This table summarises the Young's modulus, Poisson's ratio, volume per atom and longitudinal speed of sound of 11 crystals of space group P-3m1 that contain gold. The values are not measured but were calculated with PET-OMAD-S in UPET 0.3.1.

```
crystal     Young's modulus (GPa)  Poisson's ratio  volume per atom (Å³)  longitudinal speed of sound (km/s)
Sc3Au2Rh                    112.7            0.341                17.973                                4.23
Mg2AlGaAu4                  105.4            0.330                17.701                                3.77
InAuPd2                      98.2            0.385                16.684                                3.81
Sc3AuRh2                     96.2            0.375                17.033                                4.48
Y3CuAu2                      87.0            0.328                21.685                                3.72
InAg2Au                      83.0            0.366                18.133                                3.45
CuAuSn2                      76.3            0.350                20.276                                3.47
CuAuSb2                      65.8            0.380                20.877                                3.50
KAu3Se2                      17.6            0.304                26.696                                1.71
RbAu3Se2                     16.6            0.284                27.938                                1.61
CsAu3Se2                     13.9            0.279                29.829                                1.47
```

The Young's modulus is highest for Sc3Au2Rh, at 112.7 GPa, and lowest for CsAu3Se2, at 13.9 GPa. A higher longitudinal speed of sound is, for the most part, accompanied by a higher Young's modulus. One departure concerns Sc3AuRh2 and Mg2AlGaAu4. With a longitudinal speed of sound of 4.48 km/s, Sc3AuRh2 exceeds Mg2AlGaAu4 (3.77 km/s), while its Young's modulus, at 96.2 GPa, is lower than that of Mg2AlGaAu4, at 105.4 GPa.